**Calculated band gap, formation energy and mean nearest-neighbour distance for crystals of space group Cmcm**

The following table gives the band gap, formation energy and mean nearest-neighbour distance for 7 crystals of space group Cmcm. These values come from PBEsol calculations carried out in VASP.

```
crystal   band gap (eV)  formation energy (eV/atom)  mean nearest-neighbour distance (Å)
TaAgO3              1.5                     -1.9183                                 1.96
Hf2Ag               0.0                      0.0462                                 2.96
Ca2AuN              0.0                     -0.8448                                 2.50
Lu3NbO7             2.7                     -3.3647                                 2.06
In2PbP2             0.0                      0.0151                                 2.57
CsLuCdS3            2.6                     -1.4248                                 2.68
BaSrZrO4            3.1                     -3.2106                                 2.20
```

Crystals that contain oxygen, 3 in number, have a mean band gap of 2.4 eV, whereas the others have one of 0.7 eV. A larger band gap is, in most cases, accompanied by a lower formation energy. CsLuCdS3 departs from this trend. Its band gap is larger than that of TaAgO3 (2.6 eV against 1.5 eV), yet its formation energy is higher (-1.4248 eV/atom against -1.9183 eV/atom).